Listed below are the distance to the site's neighbours and change in volume per atom of 13 point defects in crystals that contain nitrogen. All values were calculated with PET-OMat-S in UPET.

```
crystal     crystal structure                      defect  mean distance to neighbours (Å)  change in volume (%)
AcN                  wurtzite                    8.33% Si                            3.017                   3.8
GaIn3N4                  P3m1   S-doped, cell of 32 atoms                            2.407                   3.5
Ti3CN2                  P-3m1                       25% B                            2.241                   2.9
ZnSiN2                   P3m1                      25% Ag                            2.163                   2.4
Sc2GaInN4                R-3m  Cd-doped, cell of 32 atoms                            2.349                   2.2
HfTiBN                    R3m                       25% C                            2.244                   0.7
TaNO                   P2_1/c   C-doped, cell of 24 atoms                            2.120                   0.6
Zr2Hf5N7                 Immm                     7.14% O                            2.365                   0.2
ZrHfN2                 P4/nmm   O-doped, cell of 32 atoms                            2.353                   0.1
MoN                  P6_3/mmc                     6.25% W                            2.144                   0.1
Al4GaInN6                P3m1   O-doped, cell of 36 atoms                            2.033                  −0.1
B3PN2                    P3m1   S-doped, cell of 24 atoms                            1.874                  −0.2
La2Si3N4O3            P-42_1m                     8.33% B                            1.630                  −1.2
```

As a tendency, a larger distance to the site's neighbours is found together with a larger change in volume per atom. Compared with Zr2Hf5N7 with 7.14% O, Ti3CN2 with 25% B has the larger change in volume per atom (2.9 % against 0.2 %), yet its distance to the site's neighbours is smaller, at 2.241 Å against 2.365 Å. In the table, the largest change in volume per atom belongs to AcN with 8.33% Si (3.8 %) and the smallest change in volume per atom to La2Si3N4O3 with 8.33% B (−1.2 %).